Computed lattice parameter a and Drude plasma energy of crystals of space group I4/mmm

The following data cover 11 crystals of space group I4/mmm. For each, the table gives the lattice parameter a and Drude plasma energy, calculated with PBE in GPAW.

```
crystal,a (Å),Drude plasma energy (eV)
SrGa4,4.4968,4.562
LaAl4,4.3491,5.087
LaFe2Ge2,4.1432,3.134
NbPd3,3.9303,4.370
Sc2Ge2B,3.8588,3.824
NbAl3,3.8521,1.619
Al3Ni,3.8399,7.239
LaFe2P2,3.8278,3.893
TaAs2,3.4392,8.120
Li2Mg,3.4355,7.003
Sc2BC2,3.3302,3.822
```

Among these crystals the Drude plasma energy is highest for TaAs2 and lowest for NbAl3, with values of 8.120 eV and 1.619 eV. For these crystals the Drude plasma energy and the lattice parameter a appear unrelated, at least in any way that is clear from the table.